**Computed density of states near the Fermi level and maximum atomic spin moment for a set of crystals that contain silicon**

For 9 crystals that contain silicon, the density of states near the Fermi level and maximum atomic spin moment were calculated with LDA. The program used was SIESTA 5.4.2. The table below shows the results. All structures had first been relaxed with PBEsol. The properties were then calculated with another method. Unlike the other columns, the mean atomic mass is fixed by the formula and needs no calculation.

\begin{tabular}{lrrrr}
\hline
crystal & structure & DOS within 0.2 eV of the Fermi level (states/eV per atom) & max. spin moment of an atom (μB) & mean atomic mass (u) \\
\hline
Ti2Co2SiGe & P-6m2 & 1.290 & 0.907 & 52.39 \\
TaCo6SiGe & P-6 & 1.199 & 0.292 & 70.58 \\
Co5NiSi3 & Amm2 & 1.111 & 0.748 & 48.62 \\
Co2PtSi3 & P4/mmm & 0.849 & 0.162 & 66.20 \\
MnSi & P2\_13 & 0.816 & 0.845 & 41.51 \\
Zr3Co3SiGe2 & P-62m & 0.801 & 0.001 & 69.31 \\
HfCoNiSi2 & I-4m2 & 0.752 & 0.000 & 70.46 \\
Co2SiGe & Pmn2\_1 & 0.723 & 0.003 & 54.65 \\
CoNiSi2 & Pmm2 & 0.467 & 0.000 & 43.45 \\
\hline
\end{tabular}

As a rule of thumb for this table, the larger the maximum atomic spin moment, the higher the density of states near the Fermi level. Not every pair of crystals follows it. Compare MnSi and TaCo6SiGe. MnSi has the larger maximum atomic spin moment, 0.845 μB against 0.292 μB. Its density of states near the Fermi level, however, is lower: 0.816 states/eV per atom against 1.199 states/eV per atom.